## Calculated density and volume per atom for crystals of the NiAs type that contain hydrogen

Below you'll find 7 crystals of the NiAs type that contain hydrogen with their density and volume per atom. These are calculated values. The method was PBE, run in the unnamed plane-wave code. Unlike the other columns, the mean atomic mass is fixed by the formula.

| crystal | density (g/cm³) | volume per atom (Å³) | mean atomic mass (u) |
|---|---|---|---|
| BeH | 1.5 | 5.6 | 5.0 |
| NaH | 1.4 | 14.2 | 12.0 |
| MgH | 1.8 | 11.5 | 12.7 |
| AlH | 2.4 | 9.6 | 14.0 |
| CaH | 2.0 | 17.3 | 20.5 |
| PtH | 17.6 | 9.2 | 98.0 |
| HgH | 11.4 | 14.7 | 100.8 |

For density, PtH is at the top with 17.6 g/cm³. NaH is at the bottom with 1.4 g/cm³. Crystals with a higher density mostly have a higher mean atomic mass as well. It is a tendency, not a strict rule.

BeH and NaH go against this. BeH has the higher density, 1.5 g/cm³ against 1.4 g/cm³. Yet its mean atomic mass is lower, 5.0 u against 12.0 u. You might expect NaH to be denser, given its heavier atoms. It is not. Its volume per atom is 14.2 Å³, while that of BeH is 5.6 Å³. Density is mass over that volume, and the larger volume wins out. The series BeH 1.5 g/cm³, MgH 1.8 g/cm³, CaH 2.0 g/cm³ changes only one element, down the periodic table. The density rises throughout.

With PBE, volumes usually come out slightly too large. The densities come out slightly too low as a result.